Calculations with LDA in CP2K provide the minimum direct gaps of the 8 crystals that contain potassium compiled below. The crystal structures had been relaxed beforehand with PBEsol. Unlike the other quantities, the mean atomic mass is obtained from the formula rather than from the calculations.

```
crystal            minimum direct gap (eV)  mean atomic mass (u)
KInTe2 (I4/mcm)                      1.035                102.28
KFeSe2 (C2/c)                        0.533                 63.22
K5SnAs3 (P2_1/c)                     0.563                 59.89
KLaZr2O6 (P4/mmm)                    3.091                 45.64
KSc2AgO4 (C2/m)                      2.726                 37.61
KLaTi2O6 (I-42m)                     1.849                 36.97
K3Na2Cl5 (Immm)                      4.688                 34.05
KF (rock salt)                       6.003                 29.05
```

Among the entries, the largest minimum direct gap belongs to KF, at 6.003 eV, and the smallest to KFeSe2, at 0.533 eV. Across the table, minimum direct gap and mean atomic mass tend to run in opposite directions: crystals with a larger minimum direct gap mostly have a lower mean atomic mass. Comparing KLaZr2O6 with KLaTi2O6 gives a counterexample. The minimum direct gap of KLaZr2O6 (3.091 eV) exceeds that of KLaTi2O6 (1.849 eV), while the mean atomic mass of KLaZr2O6 (45.64 u) is higher than that of KLaTi2O6 (36.97 u).